We calculated the change in volume per atom and substitution energy of 7 point defects in crystals that contain zirconium with r2SCAN, using the unnamed code. The results are collected in the table.

| crystal | crystal structure | defect | change in volume (%) | substitution energy (eV) |
|---|---|---|---|---|
| ZrN | rock salt | Ag-doped, cell of 54 atoms | 0.428 | 5.0 |
| Zr4HfN4 | I4/m | Bi-doped, cell of 36 atoms | 1.594 | 4.9 |
| ZrHfN2 | P-6m2 | Mo-doped, cell of 36 atoms | −1.040 | 3.2 |
| Zr3O | P6_322 | F-doped, cell of 24 atoms | 0.805 | 1.9 |
| ZrO2 | P2_1/c | Ce-doped, cell of 24 atoms | 3.016 | 0.8 |
| ZrHfV4 | F-43m | Ti-doped, cell of 24 atoms | −0.922 | 0.2 |
| Zr2Al4C5 | R-3m | N-doped, cell of 33 atoms | −0.932 | −3.4 |

The change in volume per atom was largest for Ce-doped ZrO2 (3.016 %) and smallest for Mo-doped ZrHfN2 (−1.040 %). No clear trend linked the change in volume per atom to the substitution energy in this set of crystals. Although their changes in volume per atom were close, −0.922 % for Ti-doped ZrHfV4 and −0.932 % for N-doped Zr2Al4C5, the substitution energy differed clearly: 0.2 eV against −3.4 eV. Each defect was neutral, and atoms were exchanged with the pure elements in computing its energy.